### Results for crystals of space group P-3m1 that contain carbon: Poisson's ratio, shear modulus, lattice parameter a and elastic constant C13

Below are 8 crystals of space group P-3m1 that contain carbon with their Poisson's ratio, shear modulus, lattice parameter a and elastic constant C13. All values come from HSE06 calculations run in the unnamed code.

```json
[
  {"crystal": "Ti2VC3", "Poisson's ratio": 0.1968, "shear modulus (GPa)": 228, "a (Å)": 2.9926, "C13 (GPa)": 151.0},
  {"crystal": "TiAlWC", "Poisson's ratio": 0.1990, "shear modulus (GPa)": 136, "a (Å)": 3.0180, "C13 (GPa)": 121.9},
  {"crystal": "Nb2VC3", "Poisson's ratio": 0.2264, "shear modulus (GPa)": 222, "a (Å)": 3.0819, "C13 (GPa)": 208.9},
  {"crystal": "Ta2VC3", "Poisson's ratio": 0.2185, "shear modulus (GPa)": 236, "a (Å)": 3.0886, "C13 (GPa)": 210.9},
  {"crystal": "Zr2VC3", "Poisson's ratio": 0.2065, "shear modulus (GPa)": 193, "a (Å)": 3.1886, "C13 (GPa)": 138.8},
  {"crystal": "ZrTiC2", "Poisson's ratio": 0.2080, "shear modulus (GPa)": 182, "a (Å)": 3.1930, "C13 (GPa)": 131.7},
  {"crystal": "ZrTaC2", "Poisson's ratio": 0.2000, "shear modulus (GPa)": 218, "a (Å)": 3.2266, "C13 (GPa)": 159.5},
  {"crystal": "ZrNbC2", "Poisson's ratio": 0.1965, "shear modulus (GPa)": 215, "a (Å)": 3.2311, "C13 (GPa)": 154.9}
]
```

The largest lattice parameter a in the table belongs to ZrNbC2 (3.2311 Å), the smallest to Ti2VC3 (2.9926 Å). The lattice parameter a varies without a clear pattern when the crystals are ordered by shear modulus. The 4 crystals that contain zirconium have a mean lattice parameter a of 3.2098 Å, the others one of 3.0453 Å.